Computed substitution energy and distance to the site's neighbours across point defects in crystals that contain scandium

The calculations used MACE-MPA-0 in MACE and cover 10 point defects in crystals that contain scandium. For each, the table gives the substitution energy and distance to the site's neighbours.

| crystal | crystal structure | defect | substitution energy (eV) | mean distance to neighbours (Å) |
|---|---|---|---|---|
| LiScS2 | R-3m | O-doped, cell of 52 atoms | -2.20 | 2.6141 |
| ScRu | CsCl type | Ta-doped, cell of 32 atoms | -1.02 | 2.7054 |
| ScBS3 | I-4m2 | Ge-doped, cell of 25 atoms | -0.87 | 2.3380 |
| ScIn3O6 | R3 | Ga-doped, cell of 30 atoms | -0.41 | 2.0759 |
| Y2ScInN4 | R-3m | Hf-doped, cell of 32 atoms | -0.38 | 2.2905 |
| ScTaB4 | Pmmm | Zr-doped, cell of 24 atoms | -0.04 | 2.5012 |
| Sc2GaIn2N5 | R3m | S-doped, cell of 40 atoms | 1.43 | 2.4753 |
| ScCu | CsCl type | W-doped, cell of 32 atoms | 2.14 | 2.7544 |
| Sc2AlInN4 | C2/m | Sr-doped, cell of 32 atoms | 3.47 | 2.4333 |
| Sc4AlInN6 | C2 | Si-doped, cell of 48 atoms | 5.58 | 2.4716 |

The substitution energy does not follow the distance to the site's neighbours in any clear way here. The substitution energy is highest for Si-doped Sc4AlInN6 and lowest for O-doped LiScS2. Each defect is neutral. The reported energies correspond to exchange of atoms with the pure elements.